Crystals of four elements compared by band gap and effective hole mass

Listed are 8 crystals of four elements together with their band gap and effective hole mass. The values were calculated in VASP 6.6.1 with PBE+rVV10L. The structural parameters on which these values rest were obtained in an earlier relaxation with PBE+D3(BJ). Unlike the other columns, the mean atomic mass is obtained from the formula alone and not from the calculations.

```
crystal,structure,mean atomic mass (u),band gap (eV),hole mass (mₑ)
Mo4Te2Se5S,Pm,88.83,0.5,1.1
Sc3SbTe3Se3,Pm,87.63,0.7,0.3
YBi2SbS6,Cm,82.10,1.0,0.9
KYI2F2,R3m,69.97,0.4,0.8
LiYI2F2,R3m,64.61,1.5,0.8
AlInSeS,Pm,63.21,1.2,0.3
AlAsSe2S2,P-4,53.99,1.1,0.6
AlPSe2S2,P-4,46.67,1.6,0.9
```

For this set of crystals, knowing the effective hole mass gives little indication of the mean atomic mass.